The table below lists volume per atom, effective hole mass and formation energy for 10 crystals of three elements. These are calculated values, obtained with PBEsol using VASP 6.6.1. The mean atomic mass in the table is not a calculated result. It follows directly from the formula.

```
crystal             mean atomic mass (u)  volume per atom (Å³)  hole mass (mₑ)  formation energy (eV/atom)
InBN2 (R-3m)                        38.4                   8.8            0.47                        0.71
CuBTe2 (I-42d)                      82.4                  21.2            0.21                        0.15
HgPbTe2 (P3m1)                     165.7                  39.8            0.43                       −0.11
ZrSi7C8 (P3m1)                      24.0                  11.0            0.90                       −0.17
Al4Sb3As (Cm)                       68.5                  27.6            0.19                       −0.17
CaLi4N2 (I4_1/amd)                  13.7                  12.6            3.26                       −0.56
CaZn2O3 (P3m1)                      36.5                  13.5            1.03                       −1.88
Li8GeO6 (P6_3cm)                    14.9                   9.3            2.22                       −1.99
LaBiO3 (P-3m1)                      79.2                  15.6            1.85                       −2.38
LiAlO2 (Pna2_1)                     16.5                  10.1            2.94                       −2.80
```

The largest volume per atom in the table belongs to HgPbTe2 (39.8 Å³), and the smallest to InBN2 (8.8 Å³). The mean atomic mass and the volume per atom broadly move together here. A higher mean atomic mass usually means a larger volume per atom, though not in every case. An example that does not fit is InBN2 against CaLi4N2: 38.4 u against 13.7 u in mean atomic mass, but 8.8 Å³ against 12.6 Å³ in volume per atom, so the volume per atom of InBN2 is smaller. The 3 crystals that contain lithium have a mean volume per atom of 10.7 Å³, while the rest average 19.6 Å³.